### Films with (100) faces: calculated band gap, electron affinity and ionisation energy

For 12 films with (100) faces, the band gap, electron affinity and ionisation energy were calculated in Quantum ESPRESSO at the LDA level and are listed below. Prior to the calculations, each structure was relaxed with PBE.

```
crystal        crystal structure                   film  band gap (eV)  electron affinity (eV)  ionisation energy (eV)
PdPtS2(100)                    –  9 Å, S at the surface          0.148                     5.6                    5.73
LaSbTe(100)               P4/nmm                  8.8 Å          0.177                     4.5                    4.68
GaIn2Sb3(100)              I-4m2                  9.2 Å          0.400                     4.3                    4.74
LiBeAs(100)               P4/nmm                  5.6 Å          0.485                     4.0                    4.47
Sc2GeTe4(100)              I-4m2                  5.9 Å          0.816                     4.5                    5.28
Si4Ge(100)                  C2/m       11.3 Å, H-capped          1.054                     3.9                    4.92
ScAlO3(100)                 C2/m                 10.6 Å          2.750                     4.9                    7.67
Al2BN3(100)               Cmc2_1                  8.9 Å          2.765                     2.5                    5.23
CaTa2O6(100)            P4_2/mnm                  9.8 Å          2.877                     5.0                    7.85
GaPO4(100)                   I-4                 10.0 Å          3.011                     5.7                    8.71
Si2CN4(100)                 Aea2                 13.8 Å          3.649                     3.2                    6.86
MgF2(100)                      –  9 Å, F at the surface          6.142                     3.7                    9.84
```

At the top of the band gap range sits MgF2(100) with 6.142 eV. At the bottom is PdPtS2(100) with 0.148 eV. Band gap and ionisation energy tend to rise together here, with some exceptions.

One exception: LiBeAs(100) has the larger band gap (0.485 eV against 0.148 eV for PdPtS2(100)), yet its ionisation energy (4.47 eV) is lower than that of PdPtS2(100) (5.73 eV). Similar band gap does not guarantee similar ionisation energy: ScAlO3(100) (2.750 eV, 7.67 eV) and Al2BN3(100) (2.765 eV, 5.23 eV) are a case in point.